**Computed bulk modulus, density and volume per atom across crystals that contain hafnium**

For 17 crystals that contain hafnium, we calculated the bulk modulus, density and volume per atom using r2SCAN as implemented in the unnamed plane-wave code, and the results are collected here. We list the mean atomic mass for reference. It follows from the formula.

| crystal | bulk modulus (GPa) | mean atomic mass (u) | density (g/cm³) | volume per atom (Å³) |
|---|---|---|---|---|
| HfC (rock salt) | 245.77 | 95.3 | 12.663 | 12.5 |
| ScHfN2 (P4/mmm) | 251.66 | 62.9 | 9.146 | 11.4 |
| HfTiB2 (P4/mmm) | 172.62 | 62.0 | 7.976 | 12.9 |
| ZrHfC2 (P4/mmm) | 238.05 | 73.4 | 9.541 | 12.8 |
| HfTi3Al2C2 (P3m1) | 144.03 | 50.0 | 5.704 | 14.6 |
| ZrHf2CN2 (P3m1) | 255.80 | 81.4 | 11.166 | 12.1 |
| HfTiSi2Ge2 (F222) | 132.17 | 71.3 | 7.453 | 15.9 |
| Ba2SrHf3O9 (P4/mmm) | 171.89 | 69.4 | 8.025 | 14.4 |
| Sr2HfPbO6 (Fm-3m) | 153.12 | 65.7 | 7.530 | 14.5 |
| HfSe2 (P2_1/c) | 64.31 | 112.1 | 7.986 | 23.3 |
| KLaHf2O6 (Fm-3m) | 180.25 | 63.1 | 7.549 | 13.9 |
| ZrHf3C4 (Pm-3m) | 242.03 | 84.3 | 11.085 | 12.6 |
| BaCaHf2O6 (P4/mmm) | 172.87 | 63.0 | 7.431 | 14.1 |
| Zr2HfN3 (P-3m1) | 267.48 | 67.2 | 9.367 | 11.9 |
| ZrHfPb4 (P-1) | 78.71 | 183.1 | 12.048 | 25.2 |
| HfZn3Al3 (R-3m) | 88.58 | 65.1 | 6.046 | 17.9 |
| Sr2HfNbO6 (P4/mmm) | 181.02 | 54.3 | 6.642 | 13.6 |

The density is highest for HfC (12.663 g/cm³) and lowest for HfTi3Al2C2 (5.704 g/cm³). Crystals with a higher mean atomic mass tend to have a higher density as well. The trend does not hold for HfTiSi2Ge2 and ScHfN2. Although HfTiSi2Ge2 has the higher mean atomic mass (71.3 u versus 62.9 u), its density of 7.453 g/cm³ is lower than the 9.146 g/cm³ of ScHfN2. The lower density of HfTiSi2Ge2 compared with ScHfN2 follows from its volume per atom of 15.9 Å³ against 11.4 Å³, which outweighs its heavier atoms. Likewise, HfSe2 combines a higher mean atomic mass than ZrHfC2 (112.1 u compared with 73.4 u) with a density that is lower (7.986 g/cm³ compared with 9.541 g/cm³). What makes HfSe2 less dense than ZrHfC2, even with heavier atoms, is the volume per atom, 23.3 Å³ compared with 12.8 Å³.